**Formation energy, density and volume per atom of crystals that contain sulfur**

Using PBE+D3(BJ) as implemented in GPAW, the formation energy, density and volume per atom of 10 crystals that contain sulfur were calculated. The results are shown below. The column for mean atomic mass needs no calculation, since it follows from the chemical formula.

```
crystal	structure	formation energy (eV/atom)	mean atomic mass (u)	density (g/cm³)	volume per atom (Å³)
In8Se5S3	P3m1	-0.527	88.1	5.257	27.828
Ga4Au4Se5S3	P3m1	-0.086	97.4	6.586	24.549
HfSn3Se6S2	P3m1	-0.672	89.4	6.052	24.522
WSnSe3S	P3m1	-0.289	95.3	7.341	21.546
Ti2TeSe2S	P3m1	-0.963	68.9	5.346	21.400
PtSnS4	C2/m	-0.520	73.7	6.094	20.076
Be4TeS7	F-43m	-0.500	32.3	2.751	19.523
HfNb3S8	P-3m1	-1.265	59.5	5.213	18.946
ReMo2S6	Cm	-0.815	63.4	6.208	16.954
V2WMoS8	Pmm2	-0.979	53.2	5.241	16.849
```

- Among these crystals, In8Se5S3 has the largest volume per atom, at 27.828 Å³, and V2WMoS8 the smallest, at 16.849 Å³.
- As a rule, though with some exceptions, the crystals with the larger volumes per atom also have the higher mean atomic masses.
- Not every pair follows the pattern. For In8Se5S3 and WSnSe3S, the volumes per atom are 27.828 Å³ and 21.546 Å³, so In8Se5S3 has the larger volume per atom, yet the mean atomic masses are 88.1 u and 95.3 u, and the mean atomic mass of In8Se5S3 is the lower one.
- A further case of this kind is Be4TeS7 compared with ReMo2S6. Although Be4TeS7 has the larger volume per atom of the two, at 19.523 Å³ against 16.954 Å³, its mean atomic mass is lower, at 32.3 u against 63.4 u.
- Although their volumes per atom are close (21.546 Å³ for WSnSe3S, 21.400 Å³ for Ti2TeSe2S), the mean atomic masses of WSnSe3S and Ti2TeSe2S differ clearly: 95.3 u against 68.9 u.
- Among the 5 crystals that contain selenium, the volume per atom averages 23.969 Å³, while the others average 18.470 Å³.